## Table of minimum direct gaps for crystals that contain selenium

Calculations with LDA in SIESTA give the minimum direct gaps of the 17 crystals that contain selenium shown in the table. All structures had been relaxed with PBE before these calculations were made. The mean atomic mass is not a result of the calculations. It follows directly from the chemical formula.

<table>
<tr><th>crystal</th><th>structure</th><th>mean atomic mass (u)</th><th>minimum direct gap (eV)</th></tr>
<tr><td>Cd2SeS</td><td>P3m1</td><td>83.96</td><td>0.590</td></tr>
<tr><td>ZrCdSeC</td><td>P3m1</td><td>73.65</td><td>1.073</td></tr>
<tr><td>SnPbSeS</td><td>R3m</td><td>109.24</td><td>0.160</td></tr>
<tr><td>ZnPbSeS</td><td>R3m</td><td>95.90</td><td>1.466</td></tr>
<tr><td>AlInCu2Se4</td><td>P-3m1</td><td>73.10</td><td>0.590</td></tr>
<tr><td>ZnPbSeS</td><td>Pmm2</td><td>95.90</td><td>0.475</td></tr>
<tr><td>Y2CdSe4</td><td>spinel</td><td>86.59</td><td>0.468</td></tr>
<tr><td>GaTlSe2</td><td>I222</td><td>108.01</td><td>0.568</td></tr>
<tr><td>Ge4Se5S3</td><td>C2</td><td>65.13</td><td>1.754</td></tr>
<tr><td>SrSnSe3</td><td>Pnma</td><td>88.65</td><td>0.325</td></tr>
<tr><td>SnPbTeSe</td><td>R3m</td><td>133.12</td><td>0.252</td></tr>
<tr><td>In2CuSe3Br</td><td>P1</td><td>87.14</td><td>0.520</td></tr>
<tr><td>Zn8Te3Se4S</td><td>P3m1</td><td>78.36</td><td>0.278</td></tr>
<tr><td>Mg4Te3Se</td><td>Cm</td><td>69.87</td><td>1.901</td></tr>
<tr><td>Ga2Se3</td><td>Cc</td><td>75.27</td><td>0.816</td></tr>
<tr><td>Zn5TeSe4</td><td>I-4m2</td><td>77.04</td><td>0.834</td></tr>
<tr><td>HfSeS</td><td>R3m</td><td>96.51</td><td>0.204</td></tr>
</table>

The minimum direct gap is largest for Mg4Te3Se and smallest for SnPbSeS, at 1.901 eV and 0.160 eV respectively. Crystals with a higher mean atomic mass tend to have a smaller minimum direct gap. An exception: ZnPbSeS (R3m) has a higher mean atomic mass than Zn8Te3Se4S (95.90 u and 78.36 u), but the minimum direct gap of ZnPbSeS (R3m), 1.466 eV, is larger than that of Zn8Te3Se4S, 0.278 eV. Compare ZnPbSeS (R3m) and HfSeS. Their mean atomic masses are close (95.90 u and 96.51 u), while their minimum direct gaps are not (1.466 eV and 0.204 eV). Split the table into the 3 crystals that contain tin and the rest. The mean minimum direct gap is 0.246 eV for the first group and 0.824 eV for the second.